### Calculated band gap and electron affinity for films that contain magnesium

For 10 films that contain magnesium, the band gap and electron affinity were calculated with PBEsol in SIESTA 5.4.2. The results are listed in the table below. All calculations used structures previously relaxed with r2SCAN.

| crystal | crystal structure | film | band gap (eV) | electron affinity (eV) |
|---|---|---|---|---|
| Mg5ZnO6(100) | C2/m | 12.7 Å | 3.5 | 1.485 |
| MgH2(001) | rutile | 4.5 Å | 2.9 | 1.911 |
| BaMgC2O6(11-20) | R-3m | 10.1 Å | 3.8 | 2.340 |
| MgScGaO4(11-20) | R3m | 6.6 Å | 3.3 | 2.426 |
| MgZn4SeS4(11-20) | R3m | 3.9 Å | 3.2 | 2.743 |
| MgZnO2(001) | I4_1/amd | 10.6 Å | 1.6 | 2.755 |
| MgZn4O5(110) | I4/mmm | 6.4 Å | 1.3 | 3.408 |
| Mg4ZnO5(100) | C2/m | 12.9 Å | 0.2 | 3.798 |
| MgPbSeS(11-20) | P-6m2 | 5.9 Å | 0.6 | 4.328 |
| KMgNiIO6(11-20) | P312 | 5.2 Å | 0.1 | 5.586 |

The band gap is largest for BaMgC2O6(11-20) (3.8 eV) and smallest for KMgNiIO6(11-20) (0.1 eV). With some exceptions, the crystals with larger electron affinities are those with smaller band gaps. The tendency does not hold for MgScGaO4(11-20) and MgH2(001). The electron affinity of MgScGaO4(11-20), 2.426 eV, is larger than that of MgH2(001), 1.911 eV, but its band gap, 3.3 eV, is larger than the 2.9 eV of MgH2(001). MgZn4SeS4(11-20) and MgZnO2(001) have nearly the same electron affinity (2.743 eV and 2.755 eV) but clearly different band gaps (3.2 eV and 1.6 eV).